### Computed volume per atom, density and minimum direct gap for crystals of space group P3m1

The following table presents calculated values of the volume per atom, density and minimum direct gap for 10 crystals of space group P3m1. The calculations were performed in the unnamed plane-wave code with r2SCAN+D3(BJ)-ATM.

```
crystal	volume per atom (Å³)	density (g/cm³)	minimum direct gap (eV)
Al2SbAs	25.786	4.04	1.0
Al3Sb2As	26.887	4.11	0.7
MgCd2SeS2	25.306	4.29	1.7
Al3InN4	11.546	4.53	1.9
MgZn2O3	11.718	4.80	1.8
AlInSbAs	28.544	4.92	0.4
Ga2In2Se3S	26.470	5.00	1.1
MgZn3O4	11.726	5.03	1.7
Ga6As5P	22.064	5.17	1.1
LaAgSeO	23.375	6.07	0.3
```

Of the crystals in the table, AlInSbAs has the largest volume per atom (28.544 Å³) and Al3InN4 the smallest (11.546 Å³). As a general tendency, rather than a rule, the crystals with a larger volume per atom are those with a smaller minimum direct gap. Compared with LaAgSeO, Ga2In2Se3S has the larger volume per atom (26.470 Å³ against 23.375 Å³) and nevertheless the larger minimum direct gap (1.1 eV against 0.3 eV), contrary to the tendency. Although the volume per atom of Al2SbAs (25.786 Å³) is close to that of MgCd2SeS2 (25.306 Å³), the two differ markedly in minimum direct gap, with 1.0 eV and 1.7 eV.